Table: distance to the site's neighbours, substitution energy and change in volume per atom of manganese-doped crystals

For 15 manganese-doped crystals, we calculated the distance to the site's neighbours, substitution energy and change in volume per atom with PET-OMat-S, using UPET. The results are collected in the following table.

```
crystal    crystal structure                                                                 defect  mean distance to neighbours (Å)  substitution energy (eV)  change in volume (%)
Sc5AlN6                 C2/m                                             Mn-doped, cell of 36 atoms                             2.14                       3.6                  −1.6
ZrMo2            cubic Laves                                             Mn-doped, cell of 24 atoms                             2.64                       0.1                  −1.3
TiC                rock salt                                             Mn-doped, cell of 32 atoms                             2.12                       2.5                  −1.2
V3Ir                   Pm-3n                                             Mn-doped, cell of 32 atoms                             2.63                       1.4                  −0.9
Pt                       fcc                                             Mn-doped, cell of 27 atoms                             2.76                      −1.7                  −0.5
Au                    I4/mmm    Mn-doped, +1.6% biaxial strain in the (001) plane, cell of 27 atoms                             2.90                      −0.5                  −0.5
MoN                 P6_3/mmc   Mn-doped, −0.8% biaxial strain in the (0001) plane, cell of 32 atoms                             2.17                       0.3                  −0.4
CoRh                    Amm2  Mn-doped, −1.2% biaxial strain in the (10-10) plane, cell of 32 atoms                             2.59                      −0.3                  −0.2
FeSi               CsCl type                                             Mn-doped, cell of 32 atoms                             2.38                       0.1                   0.2
Ga2InN3               P6_3mc                                             Mn-doped, cell of 36 atoms                             2.02                       1.5                   0.3
NiCu                  P4/mmm                                             Mn-doped, cell of 32 atoms                             2.51                      −0.5                   0.3
Co                       hcp                                             Mn-doped, cell of 36 atoms                             2.50                       0.3                   0.4
TaCo3             Cu3Au type                                             Mn-doped, cell of 32 atoms                             2.59                       0.4                   0.7
NbCrMo2N4              P-6m2                                             Mn-doped, cell of 32 atoms                             2.13                       0.7                   0.8
CoSi                   P2_13                                             Mn-doped, cell of 32 atoms                             2.57                       1.4                   0.8
```

The highest substitution energy in the table belongs to Mn-doped Sc5AlN6, with 3.6 eV, and the lowest to Mn-doped Pt, with −1.7 eV. In most cases, the crystal with the larger distance to the site's neighbours has the lower substitution energy. An exception: Mn-doped V3Ir has a distance to the site's neighbours of 2.63 Å and Mn-doped FeSi one of 2.38 Å, so the distance to the site's neighbours of Mn-doped V3Ir is larger. Even so, the substitution energy of Mn-doped V3Ir (1.4 eV) is higher than that of Mn-doped FeSi (0.1 eV). Mn-doped Sc5AlN6 has a distance to the site's neighbours of 2.14 Å and Mn-doped MoN one of 2.17 Å, nearly the same. The substitution energy, however, comes out as 3.6 eV for Mn-doped Sc5AlN6 and 0.3 eV for Mn-doped MoN. Among the entries, 4 crystals contain nitrogen. Their substitution energy averages 1.5 eV, and that of the other crystals 0.3 eV. The defect energies are for neutral defects, with atoms exchanged with the pure elements.